# Computed work function, density of states near the Fermi level and maximum atomic spin moment for films with (11-20) faces that contain palladium

This table brings together 6 films with (11-20) faces that contain palladium and their work function, density of states near the Fermi level and maximum atomic spin moment. The numbers come from PBE calculations run in Quantum ESPRESSO 7.5.

```
crystal        crystal structure                    film  work function (eV)  DOS within 0.2 eV of the Fermi level (states/eV per atom)  max. spin moment of an atom (μB)
Co2Pd(11-20)           CdI2 type                   3.9 Å               4.531                                                        1.2                             2.026
CoPd(11-20)                 R-3m                   8.0 Å               4.559                                                        1.2                             2.107
CoNiPd(11-20)               P3m1                   5.3 Å               4.504                                                        1.2                             2.064
NiPd(11-20)                 R-3m                   9.4 Å               4.612                                                        1.7                             0.897
FePd(11-20)                 R-3m                   6.8 Å               4.418                                                        1.0                             3.110
Ni2Pd(11-20)                   –  8 Å, Pd at the surface               4.846                                                        2.0                             0.819
```

If you sort the crystals by density of states near the Fermi level, the maximum atomic spin moment generally falls as you go, if not at every single step. If we split the table, the 3 crystals that contain nickel come to a mean maximum atomic spin moment of 1.260 μB, against 2.414 μB for all others. Of all the crystals in the table, FePd(11-20) has the largest maximum atomic spin moment at 3.110 μB, while Ni2Pd(11-20) has the smallest maximum atomic spin moment at 0.819 μB.